**Minimum direct gaps of crystals of space group Cmcm**

For 14 crystals of space group Cmcm, we calculated the minimum direct gaps with HSE06, using VASP 6.6.1. The results are collected in the following table. Before these calculations, all structures were relaxed with r2SCAN. Unlike the other columns, the mean atomic mass is simply worked out from the formula.

| crystal | minimum direct gap (eV) | mean atomic mass (u) |
|---|---|---|
| Sn | 0.46 | 118.71 |
| CsAu2Cl3 | 3.19 | 105.53 |
| BiPSe4 | 1.17 | 92.64 |
| SnS | 1.23 | 75.38 |
| Ge | 0.83 | 72.63 |
| SrPtS2O | 1.57 | 72.56 |
| CaHf2O5 | 6.46 | 59.63 |
| TaSbO5 | 2.89 | 54.67 |
| TaNbO5 | 2.64 | 50.55 |
| TaVO5 | 2.23 | 44.56 |
| SrO2 | 4.79 | 39.87 |
| VInO4 | 4.66 | 38.29 |
| ScVO4 | 4.61 | 26.65 |
| Al2O3 | 6.51 | 20.39 |

The minimum direct gap is largest for Al2O3 (6.51 eV) and smallest for Sn (0.46 eV). In most cases, the crystal with the higher mean atomic mass has the smaller minimum direct gap. This does not hold for CsAu2Cl3 and SrPtS2O. The mean atomic mass of CsAu2Cl3 is higher (105.53 u against 72.56 u), but its minimum direct gap of 3.19 eV is larger than the 1.57 eV of SrPtS2O.